## Computed distance to the site's neighbours, density of states near the Fermi level and change in volume per atom for point defects in crystals that contain titanium

Here you'll find 8 point defects in crystals that contain titanium. For each, the distance to the site's neighbours, density of states near the Fermi level and change in volume per atom were calculated with HSE06 in the unnamed code.

```
crystal,crystal structure,defect,mean distance to neighbours (Å),DOS within 0.4 eV of the Fermi level (states/eV per atom),change in volume (%)
Ti3In,P6_3/mmc,"Zn-doped, cell of 24 atoms",2.88,0.7,-1.4
Ti,hcp,3.12% Ga,2.86,0.7,-0.6
Zr3Ti3SiGe2,P-62m,"Sb-doped, cell of 54 atoms",2.87,0.4,0.7
Ti2Pd,I4/mmm,"Zr-doped, cell of 27 atoms",2.98,0.5,1.5
TiC,rock salt,"S-doped, cell of 54 atoms",2.30,0.1,1.7
Ti2AlC,P6_3/mmc,25% Sn,3.01,0.3,1.8
Ti8C5,R-3m,12.5% Zr,2.26,0.3,4.1
Ti2GaC,P6_3/mmc,25% Si,2.70,0.4,4.8
```

Crystals with a larger change in volume per atom tend to have a lower density of states near the Fermi level. Compare Ti2GaC with 25% Si with S-doped TiC. Although the change in volume per atom of Ti2GaC with 25% Si is larger (4.8 % against 1.7 %), its density of states near the Fermi level is higher, at 0.4 states/eV per atom against 0.1 states/eV per atom. For the 4 crystals that contain carbon, the mean change in volume per atom comes to 3.1 %. The remaining crystals average 0.1 %. The largest change in volume per atom in the table belongs to Ti2GaC with 25% Si, at 4.8 %, and the smallest change in volume per atom belongs to Zn-doped Ti3In, at −1.4 %.